## Density, elastic constant C11, band gap and bulk modulus of crystals that contain strontium

This covers 11 crystals that contain strontium. For each one the table gives density, elastic constant C11, band gap and bulk modulus, calculated with PBEsol in the unnamed plane-wave code.

| crystal | density (g/cm³) | C11 (GPa) | band gap (eV) | bulk modulus (GPa) |
|---|---|---|---|---|
| Sr5Br8Cl2 (P4/n) | 4.268 | 56.2 | 4.493 | 29 |
| BaSrPCl (P4/mmm) | 3.995 | 68.3 | 0.000 | 40 |
| SrMgGe (P-6m2) | 3.721 | 87.7 | 0.000 | 36 |
| SrAl2 (cubic Laves) | 3.423 | 101.5 | 0.000 | 52 |
| SrGa2Au3 (P6/mmm) | 11.224 | 112.4 | 0.000 | 90 |
| SrCd2F6 (P-3m1) | 5.645 | 126.7 | 3.643 | 94 |
| SrMnF6 (Fm-3m) | 2.886 | 137.3 | 2.470 | 53 |
| SrNiO3 (P6_3mc) | 5.449 | 165.8 | 1.126 | 83 |
| Sr2AlO4 (I4/mmm) | 4.995 | 204.0 | 0.000 | 122 |
| SrZnSn2O6 (R3) | 6.304 | 247.4 | 1.703 | 122 |
| SrGa2Ir3 (P6/mmm) | 12.755 | 258.4 | 0.000 | 168 |

For density, SrGa2Ir3 is at the top with 12.755 g/cm³. SrMnF6 is at the bottom with 2.886 g/cm³. If you sort by density, the bulk modulus mostly rises along with it. A higher density tends to mean a higher bulk modulus. Compare Sr5Br8Cl2 with SrMnF6. Sr5Br8Cl2 has a higher density (4.268 g/cm³ against 2.886 g/cm³). Its bulk modulus, though, is lower: 29 GPa against 53 GPa. Keep in mind that PBEsol tends to give smaller band gaps than measurements do.